## Calculated density of states near the Fermi level, density and mean nearest-neighbour distance for elemental crystals

For 10 elemental crystals we computed the density of states near the Fermi level, density and mean nearest-neighbour distance with r2SCAN+D3(BJ) in VASP 6.6.1, and the results are collected in the table.

```
crystal  structure  DOS within 0.2 eV of the Fermi level (states/eV per atom)  density (g/cm³)  mean nearest-neighbour distance (Å)
Bi             bcc                                                      0.618            11.45                                 3.40
Sb             bcc                                                      0.576             7.71                                 3.24
Pb             bcc                                                      0.559            11.40                                 3.40
Bi           Pm-3m                                                      0.523            10.25                                 3.23
I           I4/mmm                                                      0.479             5.48                                 3.21
Al        P6_3/mmc                                                      0.358             2.87                                 2.80
Al             fcc                                                      0.349             2.88                                 2.80
Ag        P6_3/mmc                                                      0.262            10.58                                 2.88
Sn         diamond                                                      0.025             5.65                                 2.83
As            Cmce                                                      0.013             5.33                                 2.47
```

There is a tendency in the table: a larger mean nearest-neighbour distance mostly comes with a higher density. The tendency does not hold for Sb and Ag. The mean nearest-neighbour distance of Sb is larger, 3.24 Å compared with 2.88 Å, but its density, 7.71 g/cm³, is lower than that of Ag, 10.58 g/cm³.